Effective hole mass, formation energy and mean nearest-neighbour distance of crystals that contain mercury

Given below are effective hole mass, formation energy and mean nearest-neighbour distance of 11 crystals that contain mercury, as calculated with r2SCAN using VASP 6.6.1.

| crystal | hole mass (mₑ) | formation energy (eV/atom) | mean nearest-neighbour distance (Å) |
|---|---|---|---|
| Rb4HgP2 (R-3m) | 2.1 | -0.463 | 3.00 |
| HgSiH2O4 (Pmc2_1) | 1.6 | -1.419 | 1.41 |
| Cs4HgP2 (R-3m) | 1.3 | -0.482 | 3.10 |
| Cd3HgPb2Te4Se2 (Cm) | 0.5 | -0.478 | 2.77 |
| Mg3Zn4HgS8 (R3m) | 0.5 | -1.114 | 2.37 |
| Zn4Be2Cd3Hg3S12 (Cm) | 0.4 | -0.705 | 2.33 |
| Zn5HgTe3S3 (P3m1) | 0.3 | -0.574 | 2.47 |
| Cd7HgSe8 (P3m1) | 0.3 | -0.687 | 2.66 |
| Mg2Hg2Te3S (Pmm2) | 0.3 | -0.670 | 2.65 |
| MgHg3S4 (Pm) | 0.2 | -0.551 | 2.51 |
| Zn4HgTe5 (I-4) | 0.2 | -0.490 | 2.67 |

A larger mean nearest-neighbour distance mostly goes with a higher formation energy here. Against this trend, the formation energy of Cd7HgSe8 (-0.687 eV/atom) is lower than that of Zn5HgTe3S3 (-0.574 eV/atom), even though the mean nearest-neighbour distance of Cd7HgSe8 (2.66 Å) is larger than that of Zn5HgTe3S3 (2.47 Å). At -0.463 eV/atom, the formation energy of Rb4HgP2 is the highest in the table. The lowest is that of HgSiH2O4, at -1.419 eV/atom.